# Ionisation energy, electron affinity and band gap for films with (100) faces

Set: 9 films with (100) faces. Quantities: ionisation energy, electron affinity and band gap. Source: r2SCAN calculations in GPAW.

| crystal | crystal structure | film | ionisation energy (eV) | electron affinity (eV) | band gap (eV) |
|---|---|---|---|---|---|
| HfO2(100) | Pca2_1 | 7.8 Å | 7.4 | 2.8 | 4.60 |
| SnO2(100) | rutile | 4.8 Å | 8.4 | 6.0 | 2.36 |
| InI(100) | Cmcm | 7.1 Å | 5.4 | 3.4 | 1.97 |
| AlInTl2Se4(100) | I-42m | 8.0 Å | 6.1 | 4.8 | 1.34 |
| SrAgSF(100) | P4/nmm | 8.1 Å | 3.9 | 2.7 | 1.25 |
| In2O3(100) | C2/m | 5.8 Å | 6.5 | 5.3 | 1.24 |
| ZrSeO(100) | P4/nmm | 5.5 Å | 5.1 | 3.9 | 1.15 |
| Pb5SeS4(100) | C2/m | 6.2 Å | 4.8 | 3.9 | 0.91 |
| Ga2InSb3(100) | I-4m2 | 8.8 Å | 4.7 | 4.0 | 0.74 |

A higher ionisation energy usually goes with a larger band gap in this table. The trend fails for In2O3(100) against InI(100). Ionisation energy: 6.5 eV and 5.4 eV. Band gap: 1.24 eV and 1.97 eV. The band gap of In2O3(100) is smaller despite the higher ionisation energy. Mean ionisation energy: 6.8 eV for the 4 crystals that contain oxygen, 5.0 eV for the others. The ionisation energy is highest for SnO2(100) and lowest for SrAgSF(100). The two values are 8.4 eV and 3.9 eV.